We calculate the band gap, mean nearest-neighbour distance and density of 12 crystals that contain bismuth. We use PBE+D3(BJ) and run the calculations in Quantum ESPRESSO. The table below shows the results. The formula fixes the mean atomic mass. The calculations do not produce it.

```
crystal           structure  mean atomic mass (u)  band gap (eV)  mean nearest-neighbour distance (Å)  density (g/cm³)
CsBi2           cubic Laves                183.62            0.0                                3.611             8.12
BiI                P6_3/mmc                167.94            0.0                                3.230             6.09
InBiO2                 P4mm                 88.95            0.0                                2.272             8.18
BiSe              rock salt                143.98            0.0                                3.037             8.54
BiSbTe3                  Cm                142.71            0.0                                2.944             7.50
BiI               CsCl type                167.94            0.0                                3.447             8.85
InBi2SbTe6              R3m                142.01            0.0                                3.041             7.37
Bi2S3                  R-3m                102.83            0.5                                2.777             6.73
Al2Cu2Bi2S3Cl8       P6_3/m                 57.58            1.2                                2.238             3.82
BiSeI                  Pnma                138.28            1.5                                2.921             7.19
BiIO                 P4/nmm                117.29            1.6                                2.695             7.98
BiSCl                  Pnma                 92.16            1.8                                2.737             6.06
```

- Crystals with a higher mean atomic mass mostly have a larger mean nearest-neighbour distance as well.
- An exception is BiSe against InBi2SbTe6. Its mean atomic mass is higher (143.98 u against 142.01 u), yet its mean nearest-neighbour distance is smaller (3.037 Å against 3.041 Å).
- The mean nearest-neighbour distance of CsBi2 is 3.611 Å. This is the largest value here. The smallest value belongs to Al2Cu2Bi2S3Cl8, at 2.238 Å.